# Calculated values of maximum zone-centre phonon frequency without LO shift and bulk modulus for crystals that contain aluminium

The table below lists the maximum zone-centre phonon frequency without LO shift and bulk modulus of 13 crystals that contain aluminium, as they were calculated with SevenNet-l3i5 in SevenNet 0.13.0.

| crystal | structure | max. phonon at Γ, no LO shift (cm⁻¹) | bulk modulus (GPa) |
|---|---|---|---|
| AlN | rock salt | 383.5 | 268.60 |
| Al2Ni9Ge | P4/mmm | 313.4 | 194.84 |
| Mn6AlSi | Pm-3 | 378.2 | 191.54 |
| Al8Ni5Cu2Ir | Cmmm | 364.3 | 156.52 |
| AlGa3In2N6 | Cm | 686.3 | 154.33 |
| ScAlCu2O4 | C2/m | 695.8 | 147.79 |
| AlInCu2O4 | C2/m | 699.0 | 147.54 |
| AlGaIn3N5 | Cm | 649.5 | 145.40 |
| Al3NiCu | P3m1 | 367.5 | 126.34 |
| Al5CoCu | Cm | 385.5 | 110.94 |
| Al2TeC | R3m | 623.0 | 66.37 |
| LaAlAu | P6_3/mmc | 227.1 | 60.99 |
| CaLiAlAu | F-43m | 304.8 | 50.85 |

The maximum zone-centre phonon frequency without LO shift ranged from 227.1 cm⁻¹ for LaAlAu to 699.0 cm⁻¹ for AlInCu2O4. Across these crystals, the bulk modulus did not follow the maximum zone-centre phonon frequency without LO shift in any recognisable way. For AlN and Al5CoCu, the maximum zone-centre phonon frequency without LO shift was almost the same (383.5 cm⁻¹ and 385.5 cm⁻¹), while the bulk modulus was not (268.60 GPa and 110.94 GPa). Whether every one of these crystals could be made was not settled by such calculations. Some were known only on paper.